The table below lists the cohesive energies of 11 crystals of three elements, as calculated with r2SCAN in VASP 6.6.1. The column of mean atomic mass is obtained from the formula of each crystal rather than from the calculations.

| crystal | cohesive energy (eV/atom) | mean atomic mass (u) |
|---|---|---|
| Be4S3O (P-43m) | 4.84 | 18.53 |
| CaMgC4 (Cmmm) | 5.59 | 18.74 |
| Si4GeC5 (P3m1) | 6.20 | 24.50 |
| Mg2AsN3 (Cmc2_1) | 4.10 | 27.59 |
| Li9SbAs2 (Immm) | 2.64 | 27.84 |
| Si4SnC5 (P3m1) | 5.95 | 29.11 |
| MgAs2O6 (C2/m) | 4.29 | 30.02 |
| SrCa2O3 (Immm) | 5.34 | 35.96 |
| MgSb2O6 (C2/m) | 4.36 | 40.42 |
| Ba2SiO4 (I4/mmm) | 5.75 | 52.39 |
| SrCd2O3 (Immm) | 3.82 | 60.07 |

The cohesive energy is highest for Si4GeC5, at 6.20 eV/atom, and lowest for Li9SbAs2, at 2.64 eV/atom. In these data, knowledge of the mean atomic mass gives little indication of the cohesive energy. The mean cohesive energy is 5.97 eV/atom among the 3 crystals that contain silicon and 4.37 eV/atom among those that do not. Although the mean atomic mass of Mg2AsN3 (27.59 u) is close to that of Li9SbAs2 (27.84 u), their cohesive energy differs markedly: 4.10 eV/atom against 2.64 eV/atom.